Calculated Fermi velocities of crystals that contain selenium

Calculations with LDA in GPAW provide the Fermi velocities of the 14 crystals that contain selenium gathered in the table below. All structures had first been relaxed with PBE+D3(BJ), and the present calculations were carried out on these relaxed structures. The mean atomic mass in the table is not a result of the calculations but follows directly from the chemical formula.

| crystal | mean atomic mass (u) | mean Fermi velocity (×10⁵ m/s) |
|---|---|---|
| GaSe (NiAs type) | 74.3 | 8.86 |
| AlAuSeO (Pmm2) | 79.7 | 5.57 |
| NbSeS (R3m) | 68.0 | 2.31 |
| HfSe2 (fluorite) | 112.1 | 5.62 |
| TiTeSe (P3m1) | 84.8 | 3.82 |
| GaSe (P6_3/mmc) | 74.3 | 6.99 |
| VSeS (P3m1) | 54.0 | 2.94 |
| CoSe (P4/nmm) | 69.0 | 2.28 |
| PtTeSe (P3m1) | 133.9 | 5.27 |
| InAuSe2 (R3m) | 117.4 | 3.49 |
| SnSeS (R3m) | 76.6 | 5.90 |
| HgSnTeSe (R3m) | 131.5 | 2.61 |
| TiTeSe (R3m) | 84.8 | 1.91 |
| GaAuTeSe (R3m) | 118.3 | 4.16 |

In this table the mean atomic mass does not follow the Fermi velocity in any evident manner. AlAuSeO, with a Fermi velocity of 5.57 ×10⁵ m/s, and HfSe2, with 5.62 ×10⁵ m/s, are hardly to be told apart by this measure, but their mean atomic masses, 79.7 u and 112.1 u, are clearly different. These results do not establish that each crystal can be made, since calculations of this kind cannot show that. Some of the crystals exist only on paper.